The table below lists the density, minimum direct gap and mean nearest-neighbour distance of 13 crystals that contain germanium, all calculated with r2SCAN+rVV10 in the unnamed plane-wave code.

| crystal | structure | density (g/cm³) | minimum direct gap (eV) | mean nearest-neighbour distance (Å) |
|---|---|---|---|---|
| PbGeO3 | Cmcm | 9.02 | 2.30 | 2.0318 |
| Zr2SiGeO8 | I-4 | 5.63 | 4.87 | 1.7807 |
| GeSe2 | P6_222 | 3.74 | 0.47 | 2.3786 |
| ZnGeO2 | P4mm | 4.92 | 2.17 | 1.9940 |
| SiGeO4 | I4_1md | 5.37 | 4.07 | 1.7823 |
| ZnGe2H6 | P2_1/c | 3.04 | 3.13 | 1.6335 |
| Zr2TiGeO8 | I-4 | 5.66 | 3.95 | 1.8636 |
| Si2GeO6 | C222 | 2.88 | 5.41 | 1.6204 |
| SiGe3O8 | Pmmm | 5.83 | 3.25 | 1.8391 |
| Ge3SnO8 | Pmmm | 6.46 | 2.01 | 1.8968 |
| Ca2GeSnF8 | P4mm | 4.27 | 4.15 | 2.1554 |
| Ge3N4 | P6_3/m | 5.30 | 2.69 | 1.8309 |
| Sc2GeTe3Se | Imm2 | 5.40 | 0.63 | 2.7585 |

Among these crystals, Sc2GeTe3Se has the largest mean nearest-neighbour distance, 2.7585 Å, and Si2GeO6 the smallest mean nearest-neighbour distance, 1.6204 Å. Crystals with a larger minimum direct gap tend to have a smaller mean nearest-neighbour distance. An exception is Ca2GeSnF8: its minimum direct gap (4.15 eV) is larger than that of Ge3N4 (2.69 eV), yet its mean nearest-neighbour distance, 2.1554 Å, is larger than that of Ge3N4 (1.8309 Å).